Table of calculated change in volume per atom, distance to the site's neighbours and density of states near the Fermi level for point defects in crystals that contain germanium

The table lists the calculated change in volume per atom, distance to the site's neighbours and density of states near the Fermi level of 8 point defects in crystals that contain germanium. All values were obtained with PBEsol in the unnamed plane-wave code.

| crystal | crystal structure | defect | change in volume (%) | mean distance to neighbours (Å) | DOS within 0.4 eV of the Fermi level (states/eV per atom) |
|---|---|---|---|---|---|
| Zr6Co4Si5Ge | Cm | 16.7% V | -3.08 | 2.972 | 0.718 |
| WSiGe | I4mm | Ga-doped, cell of 27 atoms | 0.00 | 2.668 | 0.225 |
| W3Si5Ge | Fmm2 | In-doped, cell of 27 atoms | 2.42 | 2.709 | 0.191 |
| FeCo2Ge | Heusler | 12.5% Ni | -0.44 | 2.498 | 0.959 |
| Ti10Si3Ge3 | P-62m | Ni-doped, cell of 32 atoms | -0.38 | 2.689 | 0.791 |
| Cr3Ge | Pm-3n | 8.33% V | 0.81 | 2.643 | 0.713 |
| Ge | diamond | Cd-doped, cell of 32 atoms | 1.24 | 2.552 | 0.175 |
| TaGe2 | P6_222 | Bi-doped, cell of 27 atoms | 2.71 | 2.886 | 0.330 |

In general, a higher density of states near the Fermi level is accompanied by a smaller change in volume per atom. One deviation from the trend is found when Bi-doped TaGe2 is compared with Cd-doped Ge: with a higher density of states near the Fermi level (0.330 states/eV per atom against 0.175 states/eV per atom), Bi-doped TaGe2 nevertheless has a change in volume per atom that is larger (2.71 % against 1.24 %). Zr6Co4Si5Ge with 16.7% V and Cr3Ge with 8.33% V have nearly the same density of states near the Fermi level (0.718 states/eV per atom and 0.713 states/eV per atom), but their changes in volume per atom differ clearly (-3.08 % and 0.81 %). With 0.959 states/eV per atom, FeCo2Ge with 12.5% Ni has the highest density of states near the Fermi level of all crystals in the table, whereas the density of states near the Fermi level of Cd-doped Ge is lowest, at 0.175 states/eV per atom.